For 8 crystals that contain molybdenum, formation energy and degree of spin polarisation near the Fermi level were computed. The method was PBEsol, and the program was GPAW 26.7.0. The table shows the results. The mean atomic mass comes from the formula, not from the calculations.

| crystal | mean atomic mass (u) | formation energy (eV/atom) | degree of spin polarisation (%) |
|---|---|---|---|
| Fe3Mo3Sn2 (Amm2) | 87 | 0.1405 | 1.4 |
| MoTeO4 (Cmmm) | 48 | −1.3110 | 89.8 |
| MnMoP2 (P-3m1) | 53 | −0.6425 | 3.3 |
| AlCo4Mo (F-43m) | 60 | −0.0893 | 10.1 |
| La2CdMoO6 (R-3) | 58 | −2.4855 | 100.0 |
| MnMoS3 (P2_1/m) | 49 | −0.7501 | 18.7 |
| FeMoB2 (Pmc2_1) | 43 | −0.4333 | 39.1 |
| In4Mo (Immm) | 111 | 0.4597 | 1.9 |

Crystals with a higher formation energy mostly have a lower degree of spin polarisation near the Fermi level. Compare AlCo4Mo and MnMoP2. For AlCo4Mo, the formation energy is −0.0893 eV/atom, for MnMoP2 it is −0.6425 eV/atom. So the formation energy of AlCo4Mo is higher. But the degree of spin polarisation near the Fermi level of AlCo4Mo, 10.1 %, is higher than that of MnMoP2, 3.3 %. La2CdMoO6 has the highest degree of spin polarisation near the Fermi level in the table, 100.0 %. The lowest degree of spin polarisation near the Fermi level belongs to Fe3Mo3Sn2, with 1.4 %.